The table below lists the shear modulus, mean nearest-neighbour distance and transverse speed of sound of 6 crystals that contain tellurium, all calculated with PBEsol in the unnamed plane-wave code.

| crystal | shear modulus (GPa) | mean nearest-neighbour distance (Å) | transverse speed of sound (km/s) |
|---|---|---|---|
| GaCdBiTe (R3m) | 17.76 | 2.7271 | 1.65 |
| Sn6Te5Se (C2/m) | 29.37 | 3.0632 | 2.12 |
| In2GeTe (I-42d) | 19.09 | 2.6882 | 1.86 |
| GeSn2Te2Se2 (C2/m) | 13.32 | 2.8379 | 1.46 |
| CdAg2PbTeS3 (Cm) | 12.49 | 2.5339 | 1.45 |
| Ga2CuAgTe2S2 (C2) | 23.09 | 2.4040 | 2.04 |

Knowing the mean nearest-neighbour distance of a crystal in this table tells us little about its shear modulus. Of the crystals in the table, Sn6Te5Se has the largest mean nearest-neighbour distance, at 3.0632 Å, and Ga2CuAgTe2S2 has the smallest, at 2.4040 Å.